## Lattice parameter a, density and elastic constant C12 of crystals of space group P4/mmm that contain gold

Here we compare 7 crystals of space group P4/mmm that contain gold by their lattice parameter a, density and elastic constant C12. All values come from calculations with PBE in VASP 6.6.1.

```
crystal  a (Å)  density (g/cm³)  C12 (GPa)
AuPd      2.87           15.221        114
NiAu2Pd   2.89           14.996        144
NiAu      2.93           14.778        151
La2ZnAu   3.79            8.340         48
CsNaAu2   3.93            7.394         12
KNaAu2    3.78            7.043         17
CsRbAu2   4.29            6.463          7
```

Of all entries, NiAu has the highest elastic constant C12, at 151 GPa, and CsRbAu2 the lowest elastic constant C12, at 7 GPa. When we move to crystals whose lattice parameter a is larger, the elastic constant C12 mostly becomes lower. Compare NiAu with AuPd: the lattice parameter a is 2.93 Å for NiAu and 2.87 Å for AuPd, while the elastic constant C12 is 151 GPa and 114 GPa. So the crystal with the larger lattice parameter a here has the higher elastic constant C12.